Table of formation energy, density, electronic permittivity and mean nearest-neighbour distance for crystals that contain tellurium

For 10 crystals that contain tellurium, the formation energy, density, electronic permittivity and mean nearest-neighbour distance were calculated with r2SCAN+D4 using the unnamed plane-wave code, and the results are given below.

```
crystal             formation energy (eV/atom)  density (g/cm³)  electronic relative permittivity  mean nearest-neighbour distance (Å)
AlAgSiTe4 (I-4)                          -0.28            5.233                             8.581                                2.583
AlAgSiTe2Se2 (C2)                        -0.44            4.967                             7.351                                2.437
AlGaTe5 (I-4)                            -0.34            5.462                            11.756                                2.700
Cs6TeSF2 (Fm-3m)                         -1.88            4.391                             3.565                                3.102
Zn2AlCuTe4 (I-42m)                       -0.48            5.498                             8.208                                2.596
TeH3C4 (P2_1/c)                           0.18            2.734                             3.867                                1.242
Al4TeSe2S (P3m1)                         -0.74            3.420                             6.097                                2.469
AlGaTeS2 (Cc)                            -0.90            3.779                             5.602                                2.334
ZnCdTe2 (Pmc2_1)                         -0.53            5.727                             7.496                                2.685
Al2TeS2 (I4_1md)                         -1.07            3.232                             5.167                                2.331
```

Where the density is higher, the electronic permittivity is usually higher too. Compare Cs6TeSF2 and Al4TeSe2S: the density is 4.391 g/cm³ for Cs6TeSF2 and 3.420 g/cm³ for Al4TeSe2S, yet the electronic permittivity of Cs6TeSF2, 3.565, is lower than that of Al4TeSe2S, 6.097. The electronic permittivity ranges from 3.565 for Cs6TeSF2 to 11.756 for AlGaTe5.